Calculations with r2SCAN, run in VASP 6.6.1, supply the distance to the site's neighbours, change in volume per atom and maximum gap near the Fermi level of the 10 antimony-doped crystals in the table.

| crystal | crystal structure | defect | mean distance to neighbours (Å) | change in volume (%) | max. gap near the Fermi level (eV) |
|---|---|---|---|---|---|
| Si5Ge6Sn | Pm | Sb-doped, cell of 24 atoms | 2.61 | 2.225 | 0.3 |
| Si3Ge2 | Imm2 | Sb-doped, cell of 30 atoms | 2.60 | 1.354 | 0.6 |
| Al3CuAs2Se2 | P-4m2 | Sb-doped, cell of 32 atoms | 2.59 | 1.711 | 1.2 |
| Si6Ge | R3m | Sb-doped, cell of 42 atoms | 2.57 | 0.935 | 0.6 |
| Li2GePbS4 | I-42m | Sb-doped, cell of 32 atoms | 2.46 | 2.488 | 1.4 |
| CdS2 | Pa-3 | Sb-doped, cell of 24 atoms | 2.41 | 2.970 | 1.1 |
| Zn2Sn3O8 | P6_3mc | Sb-doped, cell of 26 atoms | 2.18 | 4.933 | 0.8 |
| Si7SnC8 | Cm | Sb-doped, cell of 32 atoms | 2.09 | 2.947 | 1.9 |
| SiO2 | P6_322 | Sb-doped, cell of 36 atoms | 1.97 | 2.547 | 3.0 |
| CuPN2 | I-42d | Sb-doped, cell of 40 atoms | 1.97 | 3.588 | 1.4 |

Of the crystals in the table, 4 contain germanium. Their mean distance to the site's neighbours is 2.56 Å, against 2.20 Å for the remainder. Crystals with a larger distance to the site's neighbours tend to have a smaller maximum gap near the Fermi level. One exception involves Sb-doped Al3CuAs2Se2 and Sb-doped Zn2Sn3O8. Although Sb-doped Al3CuAs2Se2 has the larger distance to the site's neighbours, with 2.59 Å against 2.18 Å, its maximum gap near the Fermi level of 1.2 eV is larger than that of Sb-doped Zn2Sn3O8, 0.8 eV.